For 8 films with (001) faces that contain iridium, the density of states near the Fermi level, work function and surface energy below were calculated with PBE in CP2K.

| crystal | crystal structure | film | DOS within 0.2 eV of the Fermi level (states/eV per atom) | work function (eV) | surface energy (J/m²) |
|---|---|---|---|---|---|
| Ir(001) | fcc | 7.7 Å | 1.5 | 5.60 | 3.004 |
| PtIr3(001) | Pmmn | 10.9 Å | 1.3 | 4.95 | 2.972 |
| NiIrGe(001) | P4/nmm | 12.2 Å | 1.0 | 4.85 | 1.547 |
| IrO2(001) | rutile | 9.5 Å | 0.7 | 4.98 | 2.429 |
| NbIrGe(001) | Pnma | 14.9 Å | 0.6 | 4.52 | 2.331 |
| TiIrSi2(001) | P2_1/m | 12.0 Å | 0.6 | 4.97 | 1.838 |
| IrTe2(001) | Pa-3 | 9.8 Å | 0.6 | 4.55 | 0.445 |
| TiIr2WO8(001) | Immm | 9.8 Å | 0.3 | 5.26 | 0.799 |

The surface energy tends to be higher where the density of states near the Fermi level is higher. One exception: NiIrGe(001) has a higher density of states near the Fermi level than NbIrGe(001) (1.0 states/eV per atom against 0.6 states/eV per atom), while its surface energy is lower (1.547 J/m² against 2.331 J/m²). Ir(001) has the highest density of states near the Fermi level in the table (1.5 states/eV per atom), and TiIr2WO8(001) has the lowest (0.3 states/eV per atom).